**Results for crystals of space group C222: mean nearest-neighbour distance and density**

Using UPET at the PET-OMat-S level, I obtained the mean nearest-neighbour distance and density of 11 crystals of space group C222, as listed below. I did not calculate the mean atomic mass. It is fixed by the chemical formula alone.

| crystal | mean nearest-neighbour distance (Å) | density (g/cm³) | mean atomic mass (u) |
|---|---|---|---|
| Cr2MoPb6 | 3.01 | 10.8 | 160.3 |
| Cr2MoSn6 | 2.92 | 7.9 | 101.4 |
| ZnCd3PbTe4Se | 2.77 | 5.6 | 119.9 |
| In3AsP2 | 2.60 | 4.8 | 80.2 |
| Cr2MoGe6 | 2.59 | 8.0 | 70.6 |
| Ti2Si3Ge | 2.55 | 4.8 | 42.1 |
| Cr2MoSi6 | 2.48 | 5.4 | 40.9 |
| Ba2YTaF12 | 2.16 | 5.0 | 48.3 |
| Zr3TiO8 | 2.03 | 4.5 | 37.5 |
| ZrHfGe2O8 | 1.95 | 5.9 | 45.2 |
| ZrTiV2O8 | 1.95 | 4.1 | 30.7 |

In most cases, the crystal with the larger mean nearest-neighbour distance also has the higher mean atomic mass. Not every pair follows this. For Ti2Si3Ge the mean nearest-neighbour distance is 2.55 Å and for Ba2YTaF12 it is 2.16 Å, so Ti2Si3Ge has the larger mean nearest-neighbour distance, yet the mean atomic mass of Ti2Si3Ge, 42.1 u, is lower than that of Ba2YTaF12, 48.3 u.